Films with (100) faces that contain germanium: density of states near the Fermi level and mean nearest-neighbour distance

Below are the density of states near the Fermi level and mean nearest-neighbour distance of 9 films with (100) faces that contain germanium. All values were calculated at the PBEsol level with the unnamed code.

```
crystal             crystal structure                    film  DOS within 0.2 eV of the Fermi level (states/eV per atom)  mean nearest-neighbour distance (Å)
Hf2Ge3Sn(100)                       –  8 Å, Sn at the surface                                                       0.62                                2.711
MgMnGe(100)                    P4/nmm                   3.8 Å                                                       0.75                                2.499
VNi4Si2Ge(100)                      –   9 Å, V at the surface                                                       0.71                                2.318
HfTiSi3Ge(100)                     C2                   4.3 Å                                                       0.59                                2.516
Y2Ni2Ge(100)                     Immm                   6.1 Å                                                       0.80                                2.539
ZrTiSi2Ge2(100)                    C2                   4.4 Å                                                       0.60                                2.530
CoIrSiGe(100)                    P2_1                  13.8 Å                                                       0.66                                2.327
Y2NiCuGe(100)                       –  8 Å, Cu at the surface                                                       0.82                                2.587
Ni3Pd5Pt2Ge10(100)                  –  9 Å, Pt at the surface                                                       0.45                                2.425
```

Within this table, knowing the density of states near the Fermi level of a crystal tells one little about its mean nearest-neighbour distance. The density of states near the Fermi level ranges from 0.45 states/eV per atom for Ni3Pd5Pt2Ge10(100) to 0.82 states/eV per atom for Y2NiCuGe(100).